# The maximum shift of a host atom and defect formation energy of lithium interstitials in crystals that contain oxygen

The table lists the maximum shift of a host atom and defect formation energy of 8 lithium interstitials in crystals that contain oxygen, calculated with MACE-MPA-0+D3(BJ) in MACE.

| crystal | crystal structure | defect | max. shift of a host atom (Å) | defect formation energy (eV) |
|---|---|---|---|---|
| Si3GeO8 | Cmmm | Li interstitial, cell of 25 atoms | 0.16 | 0.660 |
| ZrHf3O8 | I-42m | Li interstitial, cell of 25 atoms | 0.14 | 0.499 |
| MgO | wurtzite | Li interstitial, cell of 49 atoms | 0.22 | −0.043 |
| Zn2SiO4 | I-42d | Li interstitial, cell of 29 atoms | 0.26 | −0.311 |
| AlGa3O6 | Cm | Li interstitial, cell of 31 atoms | 0.23 | −0.538 |
| LiTaO3 | R3c | Li interstitial, cell of 41 atoms | 0.45 | −0.721 |
| SiGeSn2O8 | I-4 | Li interstitial, cell of 25 atoms | 0.26 | −0.777 |
| CdH2O2 | P-3m1 | Li interstitial, cell of 31 atoms | 0.85 | −1.276 |

- The Li interstitial in Si3GeO8 has the highest defect formation energy in the table at 0.660 eV, while the Li interstitial in CdH2O2 has the lowest at −1.276 eV.
- A higher defect formation energy mostly goes with a smaller maximum shift of a host atom.
- The Li interstitial in Si3GeO8 departs from this trend: its defect formation energy of 0.660 eV exceeds the 0.499 eV of the Li interstitial in ZrHf3O8, yet its maximum shift of a host atom of 0.16 Å is larger than the 0.14 Å of the Li interstitial in ZrHf3O8.

Only neutral defects are treated, with energies computed for exchange of atoms with the pure elements.